**Data memo: volume per atom and density of crystals of two elements**

Calculations with PBE in VASP 6.6.1 gave the volume per atom and density shown below for 10 crystals of two elements. Mean atomic mass is derived from the formula, not from the calculations.

```
crystal    structure  mean atomic mass (u)  volume per atom (Å³)  density (g/cm³)
KSi2             R3m                 31.76                  26.6             1.98
Si2Ge           Imma                 42.93                  21.4             3.33
Be4Se3         P-43m                 38.99                  17.3             3.75
Na2Ru         P4/nmm                 49.02                  21.6             3.77
Sc3Mo     Cu3Au type                 57.70                  21.0             4.57
Zr5Cl           F222                 81.93                  25.8             5.26
GaSb     zinc blende                 95.74                  30.0             5.29
Au2W           Pn-3m                192.59                  32.4             9.87
HgPd          P4/mmm                153.50                  18.1            14.04
BeAu3     Cu3Au type                149.98                  16.0            15.57
```

No clear relation between the density and the volume per atom is apparent in these data. Dividing the mean atomic mass in u by the volume per atom in Å³ and multiplying by 1.6605 yields the density in g/cm³. The volume per atom ranges from 16.0 Å³ for BeAu3 to 32.4 Å³ for Au2W.